We ran PBE in VASP on 12 point defects in crystals that contain platinum. What came out is the maximum shift of a host atom, gap between filled and empty levels and outward shift of the neighbours you see in the table.

| crystal | crystal structure | defect | max. shift of a host atom (Å) | gap between filled and empty levels (eV) | mean outward shift of neighbours (Å) |
|---|---|---|---|---|---|
| BaPt2S3 | P4_12_12 | Ba vacancy, cell of 23 atoms | 0.294 | 0.0 | 0.013 |
| TiPtSi | I-4m2 | Si vacancy, −0.8% biaxial strain in the (001) plane, cell of 23 atoms | 0.062 | 0.0 | 0.062 |
| Zr3PtS8 | R-3m | Pt-on-Zr antisite, cell of 24 atoms | 0.176 | 0.6 | -0.145 |
| PtSe2 | – | Pt-on-Se antisite, sheet, cell of 36 atoms | 0.030 | 1.4 | 0.007 |
| HfPtSi | Pnma | Hf vacancy, cell of 23 atoms | 0.126 | 0.0 | -0.029 |
| YPtBi | half-Heusler | Y vacancy, cell of 23 atoms | 0.103 | 0.0 | 0.075 |
| CsPt2Se3 | R-3m | Pt-on-Se antisite, cell of 24 atoms | 0.045 | 1.0 | 0.026 |
| Hf2NiPtGe2 | P-4m2 | Ni-on-Pt antisite, cell of 24 atoms | 0.073 | 0.3 | -0.070 |
| CaPtO3 | Cmcm | Ca-on-Pt antisite, cell of 30 atoms | 0.202 | 0.0 | 0.177 |
| Na2PtC2 | P-3m1 | Pt vacancy, cell of 29 atoms | 0.135 | 0.5 | -0.001 |
| ZrPtSi | Pnma | Si-on-Pt antisite, cell of 24 atoms | 0.221 | 0.0 | 0.006 |
| RbKPt4Se6 | R3m | Pt vacancy (6-fold site), cell of 23 atoms | 0.950 | 0.8 | 0.190 |

The maximum shift of a host atom doesn't tell you much about the outward shift of the neighbours here. They aren't related in any clear way. For the outward shift of the neighbours, the two ends are the Pt vacancy in RbKPt4Se6 at 0.190 Å and the Pt-on-Zr antisite in Zr3PtS8 at -0.145 Å.